Films that contain silicon: calculated electron affinity, ionisation energy and minimum direct gap

For this exercise we took 16 films that contain silicon and calculated their electron affinity, ionisation energy and minimum direct gap with HSE06, using VASP. The results are in the table. We did not relax the structures in this step. They had already been relaxed with PBEsol.

| crystal | crystal structure | film | electron affinity (eV) | ionisation energy (eV) | minimum direct gap (eV) |
|---|---|---|---|---|---|
| SiGeO4(001) | P-42_1m | 5.6 Å | 4.660 | 9.39 | 5.045 |
| SiO2(001) | P4_32_12 | 7.0 Å | 4.085 | 9.32 | 5.263 |
| SnSiO4(010) | Cmmm | 12.9 Å | 5.309 | 8.38 | 3.190 |
| SiSnSeO3(010) | – | 9 Å, Se at the surface | 4.377 | 5.96 | 1.711 |
| SiGe2Br(001) | – | 10 Å, H-capped, Br at the surface | 4.423 | 5.84 | 1.442 |
| ZnSiCS(11-20) | R3m | 9.9 Å | 3.583 | 5.48 | 2.097 |
| Cd2Si2AsP3(11-20) | – | 8 Å, As at the surface | 4.324 | 5.41 | 1.310 |
| Si5Sn(11-20) | P3m1 | 6.0 Å, H-capped | 3.120 | 5.26 | 2.140 |
| Cd2Si2SbP3(11-20) | – | 8 Å, Sb at the surface | 4.214 | 5.17 | 1.128 |
| Si4GeSn(010) | Cm | 8.0 Å, H-capped | 3.204 | 5.12 | 1.913 |
| SiGe5(100) | Imm2 | 6.0 Å, H-capped | 2.869 | 5.06 | 2.220 |
| Mg5Si5Sb2As8(11-20) | – | 10 Å, Sb at the surface | 4.175 | 5.00 | 0.833 |
| Si2Ge(100) | C2/m | 11.7 Å, H-capped | 3.330 | 4.99 | 1.662 |
| TiSiC2(11-20) | P3m1 | 4.9 Å | 3.410 | 4.63 | 1.315 |
| ZrSiC2(11-20) | R3m | 8.2 Å | 2.617 | 4.04 | 1.500 |
| SrCaAl4Si4(11-20) | – | 8 Å, Sr at the surface | 2.940 | 3.64 | 1.062 |

Next we compared the ionisation energy with the electron affinity. Crystals with a higher ionisation energy mostly had a larger electron affinity as well, though not in every case. Not all crystals followed this. Compared with Mg5Si5Sb2As8(11-20), Si5Sn(11-20) had a higher ionisation energy, 5.26 eV against 5.00 eV, and still a smaller electron affinity, 3.120 eV against 4.175 eV. With an ionisation energy of 5.06 eV, SiGe5(100) was almost level with Mg5Si5Sb2As8(11-20) at 5.00 eV. The electron affinity, however, was 2.869 eV for SiGe5(100) and 4.175 eV for Mg5Si5Sb2As8(11-20).